# Point defects in crystals that contain platinum, calculated distance to the site's neighbours and change in volume per atom

The table lists distance to the site's neighbours and change in volume per atom for 11 point defects in crystals that contain platinum. All values were calculated at the PET-OMAD-S level with UPET.

```
crystal     crystal structure                                           defect  mean distance to neighbours (Å)  change in volume (%)
Cu2Pt                    Immm                                         11.1% Ni                            2.570                -1.253
YZnPt                    I4mm                                           20% Cu                            3.099                -0.778
In7Pt3                  Im-3m                                         3.57% Hg                            2.820                -0.024
Al6CuPt2                P-3m1                                         4.17% Ge                            2.788                 0.005
PtSi                     Pnma                                         6.25% Ga                            2.644                 0.253
Al4Ni3Pt                   R3                                           25% Ga                            2.686                 0.279
Ni2PtIrSi4                 Pm  12.5% Pd, −1% biaxial strain in the (100) plane                            2.624                 0.917
Al2Pt            antifluorite                       Hg-doped, cell of 24 atoms                            2.675                 1.728
Zn3Al2Pt3                  Pm                       Sn-doped, cell of 32 atoms                            2.822                 1.904
Al4CuPt3                   R3                                         6.25% Sn                            2.699                 1.922
PdPtIr2Si4                 Pm                                           25% In                            2.726                 8.210
```

The table shows no clear link between distance to the site's neighbours and change in volume per atom. Of all entries, YZnPt with 20% Cu has the largest distance to the site's neighbours, 3.099 Å. Cu2Pt with 11.1% Ni has the smallest one, 2.570 Å.